**Films that contain gallium and their surface energy and electron affinity**

We use Quantum ESPRESSO with PBE to calculate the surface energy and electron affinity of 20 films that contain gallium. The table shows the results.

| crystal | crystal structure | film | surface energy (J/m²) | electron affinity (eV) |
|---|---|---|---|---|
| GaAlN2(010) | Cm | 6.3 Å | 1.911 | 3.6 |
| GaN(10-10) | wurtzite | 8.4 Å | 1.533 | 4.2 |
| GaIn2N3(100) | Cmc2_1 | 10.4 Å | 1.374 | 4.7 |
| GaInN2(010) | Pmc2_1 | 11.8 Å | 1.364 | 4.6 |
| ScGaO3(100) | Pnma | 5.4 Å | 1.278 | 3.4 |
| Ga2O3(10-11) | R-3c | 4.2 Å | 1.136 | 4.8 |
| AlGaCu2O4(010) | C2/m | 5.9 Å | 0.962 | 3.9 |
| AlGa4P5(010) | Imm2 | 9.7 Å | 0.758 | 4.4 |
| Al3Ga2As5(11-20) | R3m | 8.1 Å | 0.637 | 4.1 |
| GaAlP2(010) | Pmc2_1 | 6.7 Å | 0.610 | 4.0 |
| GaAs(110) | zinc blende | 6.1 Å | 0.602 | 4.6 |
| GaInAsP(010) | Cm | 6.2 Å | 0.585 | 4.6 |
| AlGa2SbP2(100) | I-4m2 | 4.1 Å | 0.494 | 3.8 |
| GaInP2(11-20) | R3m | 4.1 Å | 0.469 | 3.6 |
| GaAlSb2(11-20) | P3m1 | 6.6 Å | 0.462 | 4.5 |
| Ga3SbAsP(010) | Cm | 4.1 Å | 0.411 | 3.8 |
| GaInSbAs(100) | Pmm2 | 10.9 Å | 0.378 | 4.1 |
| Al2GaIn2Sb5(100) | Imm2 | 4.5 Å | 0.358 | 3.8 |
| GaInSb2(11-20) | P3m1 | 9.1 Å | 0.301 | 3.8 |
| GaCuS2(11-20) | P3m1 | 5.7 Å | 0.265 | 4.3 |

Of all the crystals here, GaAlN2(010) shows the highest surface energy, at 1.911 J/m², while GaCuS2(11-20) shows the lowest surface energy, at 0.265 J/m². Sorting the crystals by surface energy does not bring the electron affinity into any clear order. The mean surface energy is 1.546 J/m² for the 4 crystals that contain nitrogen, compared with 0.607 J/m² for the rest of the table.